### Calculated density of states near the Fermi level and change in volume per atom for point defects in crystals that contain barium

We calculated density of states near the Fermi level and change in volume per atom for 10 point defects in crystals that contain barium. The method was PBEsol and the program was the unnamed code. The results are collected in the table below.

```json
[
  {"crystal": "BaSi2", "crystal structure": "CdI2 type", "defect": "5.56% Na", "DOS within 0.4 eV of the Fermi level (states/eV per atom)": 0.4, "change in volume (%)": -0.1},
  {"crystal": "Ba5Sn3", "crystal structure": "I4/mcm", "defect": "Ga-doped, cell of 32 atoms", "DOS within 0.4 eV of the Fermi level (states/eV per atom)": 0.7, "change in volume (%)": -0.3},
  {"crystal": "BaRu2O6", "crystal structure": "P-31m", "defect": "Co-doped, cell of 27 atoms", "DOS within 0.4 eV of the Fermi level (states/eV per atom)": 0.5, "change in volume (%)": -1.8},
  {"crystal": "BaCu3O4", "crystal structure": "Cmmm", "defect": "Al-doped, cell of 32 atoms", "DOS within 0.4 eV of the Fermi level (states/eV per atom)": 0.3, "change in volume (%)": -0.3},
  {"crystal": "Ba2Mn2Bi2O", "crystal structure": "P6_3/mmc", "defect": "25% Ga", "DOS within 0.4 eV of the Fermi level (states/eV per atom)": 0.4, "change in volume (%)": 0.4},
  {"crystal": "BaAl4", "crystal structure": "I4/mmm", "defect": "2.08% Si", "DOS within 0.4 eV of the Fermi level (states/eV per atom)": 0.3, "change in volume (%)": -0.3},
  {"crystal": "Ba3Al3Ga2", "crystal structure": "P6_3/mmc", "defect": "K-doped, cell of 32 atoms", "DOS within 0.4 eV of the Fermi level (states/eV per atom)": 0.5, "change in volume (%)": 0.0},
  {"crystal": "BaIn9Ir2", "crystal structure": "P6/mmm", "defect": "Zn-doped, cell of 24 atoms", "DOS within 0.4 eV of the Fermi level (states/eV per atom)": 0.2, "change in volume (%)": -1.2},
  {"crystal": "Ba10Al10InBi", "crystal structure": "Pmm2", "defect": "10% Y", "DOS within 0.4 eV of the Fermi level (states/eV per atom)": 0.6, "change in volume (%)": -2.0},
  {"crystal": "Ba2IrO4", "crystal structure": "I4/mmm", "defect": "S-doped, cell of 35 atoms", "DOS within 0.4 eV of the Fermi level (states/eV per atom)": 0.5, "change in volume (%)": 3.0}
]
```

We find no clear trend connecting density of states near the Fermi level and change in volume per atom for these crystals.